We ran PBEsol calculations in Quantum ESPRESSO 7.5 for 8 chlorine-doped crystals that contain fluorine, and the table shows the resulting distance to the site's neighbours, change in volume per atom and gap between filled and empty levels.

```
crystal	crystal structure	defect	mean distance to neighbours (Å)	change in volume (%)	gap between filled and empty levels (eV)
PbBrF	P4/nmm	Cl-doped, cell of 24 atoms	3.37	-0.9	2.55
PbF2	fluorite	Cl-doped, cell of 24 atoms	2.74	4.6	4.02
Al2GaF9	Cmmm	Cl-doped, cell of 24 atoms	2.18	4.5	4.29
BaBrF	P4/nmm	Cl-doped, cell of 24 atoms	3.35	-0.9	4.75
RbF	rock salt	Cl-doped, cell of 32 atoms	3.03	3.9	5.36
KBe2BO3F2	R32	Cl-doped, cell of 36 atoms	2.04	5.0	5.75
Rb2SiF6	Fm-3m	Cl-doped, cell of 36 atoms	2.25	3.4	6.12
LiF	wurtzite	Cl-doped, cell of 36 atoms	2.25	4.3	6.54
```

Looking at change in volume per atom and distance to the site's neighbours side by side, most crystals with a larger change in volume per atom show a smaller distance to the site's neighbours. One exception is Cl-doped PbF2. Its change in volume per atom is larger than that of Cl-doped Rb2SiF6 (4.6 % against 3.4 %), yet its distance to the site's neighbours is larger (2.74 Å against 2.25 Å). The largest distance to the site's neighbours in this set belongs to Cl-doped PbBrF (3.37 Å). The smallest belongs to Cl-doped KBe2BO3F2 (2.04 Å).